**Lattice parameter a and Young's modulus of crystals with the cubic perovskite structure that contain oxygen: calculated values**

Calculations with PBEsol in GPAW were made for 12 crystals with the cubic perovskite structure that contain oxygen, and the lattice parameter a and Young's modulus obtained from them are listed below.

| crystal | a (Å) | Young's modulus (GPa) |
|---|---|---|
| LaNbO3 | 4.0160 | 117.0 |
| TlBiO3 | 4.2350 | 148.1 |
| PbZrO3 | 4.1344 | 214.1 |
| SnPbO3 | 4.0672 | 223.0 |
| SrSnO3 | 4.0561 | 238.2 |
| TaAgO3 | 3.9576 | 240.3 |
| BaNbO3 | 4.0746 | 249.3 |
| SrFeO3 | 3.8066 | 255.8 |
| CaTiO3 | 3.8497 | 277.9 |
| BaGeO3 | 3.9207 | 291.9 |
| NaTaO3 | 3.9514 | 292.9 |
| CaSiO3 | 3.5852 | 391.7 |

Crystals with a higher Young's modulus tended to have a smaller lattice parameter a. One exception was BaNbO3: its Young's modulus was higher than that of LaNbO3 (249.3 GPa against 117.0 GPa), yet its lattice parameter a, 4.0746 Å, was larger than the 4.0160 Å of LaNbO3. Of all the crystals listed, CaSiO3 had the highest Young's modulus and LaNbO3 the lowest.